# Computed values: lattice parameter a and density of crystals of space group F-43m that contain hydrogen

Calculations with PET-OMat-S+D3(BJ) in UPET 0.3.1 gave the lattice parameter a and density of 6 crystals of space group F-43m that contain hydrogen. These values are collected in the table. The mean atomic mass is not a calculated result. It follows from the formula.

| crystal | a (Å) | mean atomic mass (u) | density (g/cm³) |
|---|---|---|---|
| CsNaMnH6 | 8.321 | 24.10 | 2.50 |
| BaCdFeH6 | 7.280 | 34.63 | 5.36 |
| BaSrFeH6 | 7.603 | 31.87 | 4.34 |
| CsRbMnH6 | 8.706 | 31.04 | 2.81 |
| CsKMnH6 | 8.566 | 25.89 | 2.46 |
| BaMgFeH6 | 7.224 | 24.84 | 3.94 |

In most pairs of crystals, the one with the higher density has the smaller lattice parameter a. BaCdFeH6 is an exception. Its density is higher than that of BaMgFeH6, 5.36 g/cm³ against 3.94 g/cm³. Yet its lattice parameter a is larger, 7.280 Å against 7.224 Å. Consider CsNaMnH6 8.321 Å, CsKMnH6 8.566 Å, CsRbMnH6 8.706 Å. Only one element changes, moving down a group. Each step raises the lattice parameter a. CsRbMnH6 has the largest lattice parameter a in the table, at 8.706 Å. BaMgFeH6 has the smallest, at 7.224 Å.